Below are the minimum optical phonon frequency and density of 7 crystals of space group Cmmm that contain silicon. All values were calculated at the LDA level with GPAW.

| crystal | min. optical phonon at Γ (cm⁻¹) | density (g/cm³) |
|---|---|---|
| TaSi | −96.34 | 11.50 |
| NbSi | −80.74 | 6.63 |
| HfSi | 95.53 | 10.33 |
| TiSiO4 | 108.47 | 4.33 |
| ZrSi | 110.78 | 5.81 |
| TiSi | 146.15 | 4.57 |
| SiGeO4 | 175.55 | 5.37 |

The highest density in the table belongs to TaSi (11.50 g/cm³), and the lowest to TiSiO4 (4.33 g/cm³). There is a general tendency for the density to be lower in crystals whose minimum optical phonon frequency is higher, with some departures. An exception is SiGeO4: its minimum optical phonon frequency (175.55 cm⁻¹) is higher than that of TiSiO4 (108.47 cm⁻¹), yet its density (5.37 g/cm³) is higher than that of TiSiO4 (4.33 g/cm³). Along TiSi 4.57 g/cm³, ZrSi 5.81 g/cm³, HfSi 10.33 g/cm³, where a single element moves down its group, each step gives a larger density.

As is conventional, the table reports imaginary frequencies with a negative sign. A structure showing one or more of them is not stable in the form considered.